This table collects calculated density, Fermi velocity, lattice parameter a and density of states near the Fermi level for 6 crystals with the rock-salt structure, obtained with PBE+D3 in CP2K.

\begin{tabular}{lrrrr}
\hline
crystal & density (g/cm³) & mean Fermi velocity (×10⁵ m/s) & a (Å) & DOS within 0.2 eV of the Fermi level (states/eV per atom) \\
\hline
BP & 3.53 & 10.9 & 4.285 & 0.4 \\
LuS & 9.05 & 9.5 & 5.335 & 0.4 \\
LuSe & 9.59 & 8.7 & 5.602 & 0.5 \\
LaS & 5.68 & 8.5 & 5.848 & 0.5 \\
LaSe & 6.47 & 8.3 & 6.070 & 0.5 \\
LuTe & 9.25 & 8.1 & 6.013 & 0.6 \\
\hline
\end{tabular}

The highest Fermi velocity belongs to BP, at 10.9 ×10⁵ m/s, while LuTe has the lowest, at 8.1 ×10⁵ m/s. As a tendency, the lattice parameter a decreases as the Fermi velocity increases, so crystals with a higher Fermi velocity mostly show a smaller lattice parameter a. LaSe and LuTe break the pattern. The Fermi velocity is 8.3 ×10⁵ m/s for LaSe and 8.1 ×10⁵ m/s for LuTe, yet the lattice parameter a of LaSe, 6.070 Å, is larger than the 6.013 Å of LuTe. The series LuS 9.5 ×10⁵ m/s, LuSe 8.7 ×10⁵ m/s, LuTe 8.1 ×10⁵ m/s differs in only one element, taken further down the same group each time, and the Fermi velocity decreases throughout.